### Work function and density of states near the Fermi level of films that contain tantalum

The 11 films that contain tantalum in the following table were each treated with PBEsol in GPAW with local orbitals, and the table shows the calculated work function and density of states near the Fermi level.

<table>
<tr><th>crystal</th><th>crystal structure</th><th>film</th><th>work function (eV)</th><th>DOS within 0.2 eV of the Fermi level (states/eV per atom)</th></tr>
<tr><td>Ta2WMo(010)</td><td>Immm</td><td>4.6 Å</td><td>4.76</td><td>1.221</td></tr>
<tr><td>TaW2Si4Ge2(010)</td><td>Cm</td><td>4.6 Å</td><td>4.62</td><td>0.578</td></tr>
<tr><td>Ta3Mo3As2N4(10-10)</td><td>–</td><td>7 Å, As at the surface</td><td>4.91</td><td>0.572</td></tr>
<tr><td>Ta3Mo3P2N4(10-10)</td><td>–</td><td>7 Å, P at the surface</td><td>5.05</td><td>0.570</td></tr>
<tr><td>TiTaSi2Ge2(110)</td><td>F222</td><td>6.3 Å</td><td>4.61</td><td>0.564</td></tr>
<tr><td>Ta2AsP(010)</td><td>Imm2</td><td>10.2 Å</td><td>4.76</td><td>0.487</td></tr>
<tr><td>Ta2GaC(10-10)</td><td>P6_3/mmc</td><td>13.4 Å</td><td>4.29</td><td>0.431</td></tr>
<tr><td>TaMoN2(10-10)</td><td>–</td><td>7 Å, N at the surface</td><td>4.50</td><td>0.430</td></tr>
<tr><td>TaN(10-10)</td><td>NiAs type</td><td>10.0 Å</td><td>4.42</td><td>0.349</td></tr>
<tr><td>Hf3Ta2Si10(001)</td><td>–</td><td>9 Å, Ta at the surface</td><td>4.51</td><td>0.343</td></tr>
<tr><td>TaVB4(10-11)</td><td>–</td><td>8 Å, Ta at the surface</td><td>4.46</td><td>0.296</td></tr>
</table>

At the top of the range for work function is Ta3Mo3P2N4(10-10), with 5.05 eV. At the bottom is Ta2GaC(10-10), with 4.29 eV. The density of states near the Fermi level and the work function broadly move together. A crystal with a higher density of states near the Fermi level will usually have a larger work function, though not always.

Compare Ta2GaC(10-10) with Hf3Ta2Si10(001): Ta2GaC(10-10) has the higher density of states near the Fermi level (0.431 states/eV per atom against 0.343 states/eV per atom) but the smaller work function (4.29 eV against 4.51 eV). A further exception is Ta2WMo(010) compared with Ta3Mo3P2N4(10-10): Ta2WMo(010) has the higher density of states near the Fermi level (1.221 states/eV per atom against 0.570 states/eV per atom), yet its work function is smaller (4.76 eV against 5.05 eV).